Listed are 9 crystals that contain lead together with their formation energy, shear modulus and longitudinal speed of sound. The values were calculated in UPET 0.3.1 with PET-MAD-S 1.6.

```
crystal             formation energy (eV/atom)  shear modulus (GPa)  longitudinal speed of sound (km/s)
AuPb4 (Ccce)                             -0.06                    8                                 2.1
Cs2CdPbBr6 (Fm-3m)                       -1.60                   10                                 2.8
MgCu2PbTe4 (I-4)                         -0.37                   12                                 3.2
In3Ag3PbSb (Pm)                           0.02                   13                                 2.9
La3Pb7 (Cmmm)                            -0.63                   15                                 2.4
GeSnPb2 (Pmm2)                            0.17                   17                                 3.0
Sn3PbSeS3 (P4/mmm)                       -0.48                   28                                 3.9
SiGe18Pb (Pm)                             0.05                   34                                 4.4
Si5Ge4PbC2 (Cm)                           0.33                   55                                 5.8
```

The longitudinal speed of sound ranges from 2.1 km/s for AuPb4 to 5.8 km/s for Si5Ge4PbC2. A tendency can be seen for the longitudinal speed of sound to be higher in those crystals whose shear modulus is higher. One departure from this pattern concerns La3Pb7 and MgCu2PbTe4. The shear modulus of La3Pb7 is higher (15 GPa against 12 GPa), while its longitudinal speed of sound is lower (2.4 km/s against 3.2 km/s). For the subset of 3 crystals that contain germanium, the average longitudinal speed of sound amounts to 4.4 km/s, whereas the other crystals give an average of 2.9 km/s.